This brief covers 11 crystals of space group P4/mmm. Their density and volume per atom were calculated with SevenNet-l3i5, run in SevenNet. Mean atomic masses are given for reference and follow from the formulae.

<table>
<tr><th>crystal</th><th>mean atomic mass (u)</th><th>density (g/cm³)</th><th>volume per atom (Å³)</th></tr>
<tr><td>Ba2NbAlO6</td><td>49.05</td><td>6.082</td><td>13.39</td></tr>
<tr><td>Ba3HfNb2O9</td><td>61.35</td><td>7.008</td><td>14.54</td></tr>
<tr><td>BaZn4Si3</td><td>60.39</td><td>5.149</td><td>19.48</td></tr>
<tr><td>CaSiB12</td><td>14.13</td><td>2.316</td><td>10.14</td></tr>
<tr><td>Sr2TiSnO6</td><td>43.78</td><td>5.562</td><td>13.07</td></tr>
<tr><td>BaSrRh2O6</td><td>52.68</td><td>6.639</td><td>13.18</td></tr>
<tr><td>BaHfSO2</td><td>75.98</td><td>6.863</td><td>18.38</td></tr>
<tr><td>ZnAlW2</td><td>115.01</td><td>12.574</td><td>15.19</td></tr>
<tr><td>VPbSeO2</td><td>73.82</td><td>7.574</td><td>16.18</td></tr>
<tr><td>La2In8Ir</td><td>126.24</td><td>8.177</td><td>25.63</td></tr>
<tr><td>ZrNbCN</td><td>52.54</td><td>7.338</td><td>11.89</td></tr>
</table>

The largest volume per atom belongs to La2In8Ir and the smallest volume per atom to CaSiB12. The volume per atom and the mean atomic mass broadly move together: crystals with a larger volume per atom generally have a higher mean atomic mass. For BaZn4Si3 and ZnAlW2 the order is different: BaZn4Si3 has the larger volume per atom (19.48 Å³ versus 15.19 Å³), while its mean atomic mass (60.39 u) is lower than that of ZnAlW2 (115.01 u).